## Static permittivity, density and electronic permittivity across crystals of space group Cmcm that contain oxygen

This brief covers 14 crystals of space group Cmcm that contain oxygen. The static permittivity, density and electronic permittivity in the table come from my PBEsol calculations in VASP 6.6.1.

```json
[
  {"crystal": "MgSeO4", "static relative permittivity": 7.3, "density (g/cm³)": 3.8, "electronic relative permittivity": 3.0},
  {"crystal": "BaO2", "static relative permittivity": 7.7, "density (g/cm³)": 4.6, "electronic relative permittivity": 3.1},
  {"crystal": "InPO4", "static relative permittivity": 9.1, "density (g/cm³)": 4.8, "electronic relative permittivity": 3.3},
  {"crystal": "Al2O3", "static relative permittivity": 93.6, "density (g/cm³)": 4.1, "electronic relative permittivity": 3.6},
  {"crystal": "MgGeO3", "static relative permittivity": 20.3, "density (g/cm³)": 5.3, "electronic relative permittivity": 3.9},
  {"crystal": "KAgO2", "static relative permittivity": 6.7, "density (g/cm³)": 4.0, "electronic relative permittivity": 4.0},
  {"crystal": "VAlO4", "static relative permittivity": 9.3, "density (g/cm³)": 3.6, "electronic relative permittivity": 4.1},
  {"crystal": "BaSbClO2", "static relative permittivity": 11.2, "density (g/cm³)": 5.3, "electronic relative permittivity": 4.2},
  {"crystal": "BaBiClO2", "static relative permittivity": 13.4, "density (g/cm³)": 6.4, "electronic relative permittivity": 4.3},
  {"crystal": "BaLuIO2", "static relative permittivity": 13.3, "density (g/cm³)": 6.5, "electronic relative permittivity": 4.3},
  {"crystal": "SrBiIO2", "static relative permittivity": 13.6, "density (g/cm³)": 6.7, "electronic relative permittivity": 5.1},
  {"crystal": "NaTaO3", "static relative permittivity": 174.4, "density (g/cm³)": 7.1, "electronic relative permittivity": 5.3},
  {"crystal": "PbSbClO2", "static relative permittivity": 26.4, "density (g/cm³)": 7.2, "electronic relative permittivity": 6.0},
  {"crystal": "SnSbClO2", "static relative permittivity": 44.4, "density (g/cm³)": 5.8, "electronic relative permittivity": 6.7}
]
```

The density and the electronic permittivity tend to rise together in this table. BaO2 and VAlO4 do not fit the tendency. With 4.6 g/cm³ against 3.6 g/cm³, BaO2 has the higher density, while its electronic permittivity of 3.1 is lower than the 4.1 of VAlO4.

For density, the range runs from 3.6 g/cm³ for VAlO4 up to 7.2 g/cm³ for PbSbClO2. The 4 crystals that contain chlorine have a mean density of 6.2 g/cm³. The others average 5.0 g/cm³.